Table of defect formation energy and density of states near the Fermi level for point defects in crystals that contain strontium

For 9 point defects in crystals that contain strontium, the defect formation energy and density of states near the Fermi level were calculated with r2SCAN in GPAW and are given in the table.

| crystal | crystal structure | defect | defect formation energy (eV) | DOS within 0.4 eV of the Fermi level (states/eV per atom) |
|---|---|---|---|---|
| SrCuSb | P6_3/mmc | Sb-on-Cu antisite, cell of 24 atoms | 1.165 | 0.2 |
| SrCd2Sb2 | P-3m1 | Cd-on-Sb antisite, cell of 30 atoms | 2.270 | 0.2 |
| SrAl2Si2 | P-3m1 | Sr vacancy, cell of 29 atoms | 3.681 | 0.2 |
| SrHfB2C2 | P-3m1 | Sr vacancy, cell of 23 atoms | -1.778 | 0.2 |
| SrAl4 | I4/mmm | Al vacancy (5-fold site), cell of 24 atoms | 0.762 | 0.3 |
| SrPd2AsP | I4mm | Sr interstitial, cell of 26 atoms | 3.320 | 0.3 |
| SrAg2Si2 | I4/mmm | Sr vacancy, cell of 24 atoms | 4.020 | 0.3 |
| SrAlGe | P-6m2 | Al-on-Ge antisite, cell of 24 atoms | 0.704 | 0.4 |
| SrPt2 | cubic Laves | H interstitial, cell of 25 atoms | 0.300 | 0.5 |

No clear link between defect formation energy and density of states near the Fermi level appears here. Only neutral defects are considered, and atoms are taken from or given to the pure elements.